Point defects in crystals that contain tantalum: distance to the site's neighbours and change in volume per atom

This entry lists 17 point defects in crystals that contain tantalum together with their distance to the site's neighbours and change in volume per atom, which I obtained from PBEsol calculations in VASP 6.6.1.

\begin{tabular}{lrrrr}
\hline
crystal & crystal structure & defect & mean distance to neighbours (Å) & change in volume (\%) \\
\hline
TaCrAlC & P-3m1 & 12.5\% Ti & 2.0903 & -0.46 \\
Ba2TiTaO6 & P4/mmm & 8.33\% N & 1.9641 & 0.28 \\
TiTa2Co9 & P4/mmm & 5.56\% Ni & 2.5041 & 0.11 \\
Ta2Cu3 & I4/mmm & Zn-doped, cell of 25 atoms & 2.6784 & 0.57 \\
TaAs2 & C2/m & 8.33\% Ge & 2.6779 & -0.04 \\
Ta2Nb2P3N & C2 & 8.33\% Si & 2.4652 & 0.48 \\
TaNbSb2 & Imm2 & 25\% Se & 2.6860 & -3.81 \\
Ta2Si & I4/mcm & 25\% Hf & 3.0361 & 3.02 \\
TaNb3P4 & Cm & 16.7\% Ti & 2.4943 & -0.51 \\
LiTaO3 & Cmcm & 16.7\% F & 2.6512 & 9.21 \\
TaRuSb & half-Heusler & Mn-doped, cell of 24 atoms & 2.5841 & -1.04 \\
Ta2VC3 & I4/mmm & 25\% Sc & 2.2001 & 0.43 \\
ScTaSi2O8 & I-4m2 & In-doped, cell of 36 atoms & 1.9469 & 5.13 \\
BaTaS3 & P6\_3/mmc & 16.7\% Nb & 2.4851 & -0.04 \\
TaAlCo2 & P4/mmm & 12.5\% Cu & 2.6734 & 0.99 \\
TaWMoN3 & P3m1 & O-doped, cell of 24 atoms & 2.3251 & 1.77 \\
TaNb3C4 & P-6m2 & Hf-doped, cell of 32 atoms & 2.2018 & 0.67 \\
\hline
\end{tabular}

- The largest change in volume per atom here belongs to LiTaO3 with 16.7% F, at 9.21 %. At the other end is TaNbSb2 with 25% Se, with -3.81 %.
- Knowing the change in volume per atom of a crystal in this table tells me little about its distance to the site's neighbours.
- The 3 crystals that contain oxygen have a mean change in volume per atom of 4.87 %, the others one of 0.15 %.